Computed elastic constant C44, mean nearest-neighbour distance and lattice parameter c in crystals of space group I-42m

For 7 crystals of space group I-42m I calculated the elastic constant C44, mean nearest-neighbour distance and lattice parameter c with SevenNet-0+D3(BJ), using SevenNet, and the following table sets out the results.

```
crystal	C44 (GPa)	mean nearest-neighbour distance (Å)	c (Å)
Zr2HfTiSe8	2.77	2.61	13.14
ZrHf2SnS8	3.90	2.52	12.76
Zr3HfS8	5.20	2.58	12.55
Mg2GaAgSe4	20.28	2.49	11.26
ZnGa2SiAs4	28.25	2.41	11.18
ZnAl2SiAs4	34.07	2.40	11.16
Li3PSe4	5.57	2.33	10.13
```

Of the crystals in the table, ZnAl2SiAs4 has the highest elastic constant C44 (34.07 GPa) and Zr2HfTiSe8 the lowest (2.77 GPa). If I compare two crystals from the table, the one with the higher elastic constant C44 more often than not has the smaller lattice parameter c. I would point to ZnGa2SiAs4 and Li3PSe4 as a case that goes against this. Although ZnGa2SiAs4 has the higher elastic constant C44 (28.25 GPa, compared with 5.57 GPa), its lattice parameter c (11.18 Å) is larger than that of Li3PSe4 (10.13 Å). The 3 crystals that contain zirconium have a mean elastic constant C44 of 3.96 GPa, the others one of 22.04 GPa.